# Point defects in crystals that contain carbon: calculated change in volume per atom and maximum gap near the Fermi level

Here we compare 9 point defects in crystals that contain carbon in terms of their change in volume per atom and maximum gap near the Fermi level. The values were computed with PBEsol, using GPAW.

```
crystal	crystal structure	defect	change in volume (%)	max. gap near the Fermi level (eV)
LiC	Immm	Ca-doped, cell of 32 atoms	3.956	2.846
Al2CO	P-6m2	Ti-doped, cell of 32 atoms	1.104	1.613
SiC	wurtzite	25% N	-1.763	1.919
NaC	I4_1/acd	12.5% Sr	3.120	2.951
Si4GeC5	I-4	Sb-doped, cell of 40 atoms	1.196	1.326
SiGe5Sn3C9	P31m	Sb-doped, cell of 36 atoms	-0.146	0.717
TiC	zinc blende	N-doped, cell of 32 atoms	-0.711	0.271
SnC	I-4m2	In-doped, −1.5% biaxial strain in the (001) plane, cell of 32 atoms	0.151	0.803
AlInTeC	R3m	25% As	-3.670	0.528
```

The maximum gap near the Fermi level and the change in volume per atom broadly go together: where the maximum gap near the Fermi level is larger, the change in volume per atom is usually larger as well. One exception is SiC with 25% N: its maximum gap near the Fermi level of 1.919 eV is larger than that of In-doped SnC (0.803 eV), but its change in volume per atom, -1.763 %, is smaller than the 0.151 % of In-doped SnC. The change in volume per atom spans a range from -3.670 % for AlInTeC with 25% As to 3.956 % for Ca-doped LiC.